The table holds calculated band gap, volume per atom and density of 10 crystals of space group Cmmm. Method: r2SCAN. Program: the unnamed code. The mean atomic mass follows directly from the formula. It was not calculated.

```
crystal	band gap (eV)	volume per atom (Å³)	mean atomic mass (u)	density (g/cm³)
Si3SnO8	4.3	8.80	27.6	5.2
MgW	0.0	16.93	104.1	10.2
CaCd3F8	4.3	13.13	44.1	5.6
AlNi	0.0	11.74	42.8	6.1
TiSi3O8	2.2	8.43	21.7	4.3
TiAl2	0.0	15.70	33.9	3.6
Ti3SiO8	2.0	9.72	25.0	4.3
TiSi3	0.0	14.08	33.0	3.9
SnSiO4	3.0	9.85	35.1	5.9
C	3.7	5.76	12.0	3.5
```

The volume per atom is largest for MgW (16.93 Å³) and smallest for C (5.76 Å³). Sorted by mean atomic mass, the crystals show a mostly rising volume per atom. A crystal with a higher mean atomic mass usually has a larger volume per atom. Compare CaCd3F8 and TiAl2. For CaCd3F8, the mean atomic mass is 44.1 u, for TiAl2 it is 33.9 u. So the mean atomic mass of CaCd3F8 is higher. But the volume per atom of CaCd3F8, 13.13 Å³, is smaller than that of TiAl2, 15.70 Å³. AlNi and TiSi3 likewise do not follow the tendency. For AlNi, the mean atomic mass is 42.8 u. For TiSi3, it is 33.0 u. The volume per atom is 11.74 Å³ for AlNi and 14.08 Å³ for TiSi3. So AlNi has the higher mean atomic mass, but its volume per atom is smaller.